Point defects in crystals that contain boron: change in volume per atom and distance to the site's neighbours

The table lists the change in volume per atom and distance to the site's neighbours of 7 point defects in crystals that contain boron, calculated with PBEsol in the unnamed plane-wave code.

```
crystal    crystal structure                      defect  change in volume (%)  mean distance to neighbours (Å)
LaRh3B                 Pm-3m   C-doped, cell of 40 atoms                -0.257                            2.071
B                       R-3m  Fe-doped, cell of 48 atoms                 0.201                            2.068
MgB2                  P6/mmm  Ag-doped, cell of 72 atoms                 0.218                            2.520
Mg3Ni20B6              Fm-3m  Pt-doped, cell of 29 atoms                 2.032                            2.160
Mg3BN3                P4/mmm   P-doped, cell of 56 atoms                 3.567                            2.372
MgB4                    Pnma  Sn-doped, cell of 40 atoms                 6.301                            2.281
Ga3B4P7                I-4m2                      25% Sn                12.880                            2.524
```

Of all entries, Ga3B4P7 with 25% Sn has the largest change in volume per atom, at 12.880 %, and C-doped LaRh3B the smallest, at -0.257 %. Crystals with a larger change in volume per atom tend to have a larger distance to the site's neighbours as well. One deviation is found for Sn-doped MgB4 and Ag-doped MgB2. The change in volume per atom is 6.301 % for Sn-doped MgB4 and 0.218 % for Ag-doped MgB2, while the distance to the site's neighbours is 2.281 Å and 2.520 Å, so the distance to the site's neighbours of Sn-doped MgB4 is smaller despite its larger change in volume per atom.